Overview of densities of states near the Fermi level in crystals that contain cobalt

The following 6 crystals that contain cobalt were calculated with LDA in GPAW. The table gives their densities of states near the Fermi level. The crystal structures were relaxed with r2SCAN before these calculations. The column for mean atomic mass is derived from the formula of each crystal and involves no calculation.

| crystal | DOS within 0.2 eV of the Fermi level (states/eV per atom) | mean atomic mass (u) |
|---|---|---|
| CoPdPt2Si4 (Pm) | 0.29 | 83.48 |
| Al4CoNiPt2 (Pm) | 0.29 | 76.96 |
| CoNiGe2 (Pmn2_1) | 0.37 | 65.72 |
| Al4CoNi3 (Pmmm) | 0.48 | 42.87 |
| HfCoNiSi2 (Cmme) | 0.58 | 70.46 |
| TiNbCo6 (P4/mmm) | 1.18 | 61.80 |

Ranked by mean atomic mass, the crystals largely fall in the reverse order in density of states near the Fermi level, but the match is not exact. The tendency does not hold for HfCoNiSi2 and CoNiGe2. Although HfCoNiSi2 has a higher mean atomic mass (70.46 u against 65.72 u), its density of states near the Fermi level is higher (0.58 states/eV per atom against 0.37 states/eV per atom).